### Crystals of three elements: minimum direct gap and effective hole mass

The table lists the minimum direct gap and effective hole mass of 10 crystals of three elements, calculated with optB88-vdW in CP2K. The structures used here come from an earlier relaxation with PBE+D3(BJ). The mean atomic mass is obtained from the formula alone and is not an outcome of the calculations.

```
crystal         mean atomic mass (u)  minimum direct gap (eV)  hole mass (mₑ)
W2TeS3 (Imm2)                   98.6                     0.73             1.3
AlB3N4 (Pmm2)                   14.4                     2.98             1.2
ZrHf2S6 (C2/m)                  71.2                     1.02             0.7
Hf2Se3S (C2/m)                 104.3                     0.54             0.3
Hf3SeS5 (P3m1)                  86.1                     1.39             0.3
HfPtS4 (P2/m)                   83.6                     0.95             0.6
WMo3S8 (Pmm2)                   60.7                     1.47             0.7
WMo3S8 (P-6m2)                  60.7                     1.58             0.7
Sb8Te3Se9 (Pm)                 103.4                     0.59             0.8
Hf2Se3S (P3m1)                 104.3                     1.29             0.3
```

The minimum direct gap is largest for AlB3N4 (2.98 eV) and smallest for Hf2Se3S (C2/m) (0.54 eV). As a rule, a higher mean atomic mass goes with a smaller minimum direct gap, though not in every case. The tendency does not hold for Hf2Se3S (P3m1) and W2TeS3. The mean atomic mass of Hf2Se3S (P3m1), 104.3 u, is higher than that of W2TeS3, 98.6 u, but its minimum direct gap, 1.29 eV, is larger than the 0.73 eV of W2TeS3.